# Outward shift of the neighbours and gap between filled and empty levels for a set of point defects in crystals that contain hafnium

The table lists the outward shift of the neighbours and gap between filled and empty levels of 14 point defects in crystals that contain hafnium. All values were calculated with PBEsol in the unnamed plane-wave code.

```
crystal	crystal structure	defect	mean outward shift of neighbours (Å)	gap between filled and empty levels (eV)
HfSiO4	I4_1/a	Hf-on-Si antisite, cell of 24 atoms	0.264	4.694
ZrHfO4	I4_1/a	Zr-on-Hf antisite, cell of 24 atoms	0.009	4.186
ZrHfSi2O8	C2/m	Zr-on-Si antisite, cell of 36 atoms	0.254	2.818
ZrHf2Si3N8	P1	Si-on-Hf antisite (site 1 of 2), cell of 28 atoms	-0.223	2.307
Hf2GeSnO8	Immm	O vacancy (next to 1 Ge, 1 Hf and 1 Sn), cell of 35 atoms	0.005	1.161
ZrHf2Te2S4	–	Te-on-Hf antisite, sheet, cell of 36 atoms	0.086	0.518
ZrHfTiGeO8	I-4	Ge vacancy, cell of 59 atoms	0.204	0.356
BaHfSO2	P4mm	O vacancy, cell of 29 atoms	0.114	0.319
Hf3SnSe2S6	–	Se-on-S antisite (next to 2 Hf and 1 Sn), sheet, cell of 36 atoms	0.016	0.028
HfSiC2	Cm	C vacancy (site 4 of 8), cell of 31 atoms	-0.059	0.000
Hf3N4	I-43d	Hf vacancy, cell of 27 atoms	0.480	0.000
ZrHf3Si4Se2S2	I4mm	Se-on-S antisite, cell of 48 atoms	0.039	0.000
Mg2HfGeO6	R3	Ge vacancy, cell of 39 atoms	0.269	0.000
ZrHf3O8	Pmm2	Hf vacancy (site 2 of 2), cell of 23 atoms	0.139	0.000
```

The gap between filled and empty levels and the outward shift of the neighbours show no clear relation in this table.